The following table gives density, mean nearest-neighbour distance and formation energy for 16 crystals of space group P-3m1. These are calculated values, obtained with the unnamed code at the PBEsol level. Mean atomic mass is included for reference. It is set by the formula and is not a calculated quantity.

```
crystal       density (g/cm³)  mean nearest-neighbour distance (Å)  mean atomic mass (u)  formation energy (eV/atom)
Ta2N3                  13.109                               1.8505                    81                     -0.9439
CuAu5Sn6               11.186                               2.7464                   147                     -0.1963
Au2PdSn3               11.071                               2.7659                   143                     -0.3293
Ta2NbGe3               10.602                               2.5970                   112                     -0.0126
Hf2VO6                  9.283                               2.0908                    56                     -2.9973
AgSn3                   8.055                               3.0519                   116                      0.0480
Ba3HfTi2O9              7.018                               2.1532                    55                     -3.2883
Ti4In2NO                6.686                               2.2978                    56                     -1.3206
Sr3TaNb2O9              6.595                               2.1638                    52                     -2.9456
MnCrSe2                 6.531                               2.5487                    66                     -0.3094
Sr2ReGeO6               6.519                               2.0851                    53                     -1.9996
NbAl                    5.864                               2.8169                    60                     -0.0136
Ba2SrCaNb2O9            5.368                               2.1412                    49                     -2.9217
Sr2MnSnO6               5.329                               2.0529                    44                     -2.1788
Ti3Al2Mo                5.201                               2.6732                    49                     -0.3824
Mg2SnO4                 4.551                               1.9812                    33                     -2.1354
```

A higher density tends to go with a higher mean atomic mass, although not in every case. Compare Ba3HfTi2O9 with MnCrSe2: density 7.018 g/cm³ against 6.531 g/cm³, mean atomic mass 55 u against 66 u. Here the higher density comes with a lower mean atomic mass, contrary to the tendency.

MnCrSe2 has heavier atoms than Ba3HfTi2O9 yet the lower density. This is due to its larger volume per atom, 16.8 Å³ as opposed to 13.1 Å³. Sr3TaNb2O9 and NbAl are a further exception: Sr3TaNb2O9 has the higher density (6.595 g/cm³ against 5.864 g/cm³), yet its mean atomic mass, at 52 u, is lower than that of NbAl at 60 u. Although the atoms of NbAl are heavier than those of Sr3TaNb2O9, NbAl is less dense. The reason is its larger volume per atom, 17.0 Å³ compared with 13.0 Å³. The highest density belongs to Ta2N3 (13.109 g/cm³) and the lowest to Mg2SnO4 (4.551 g/cm³).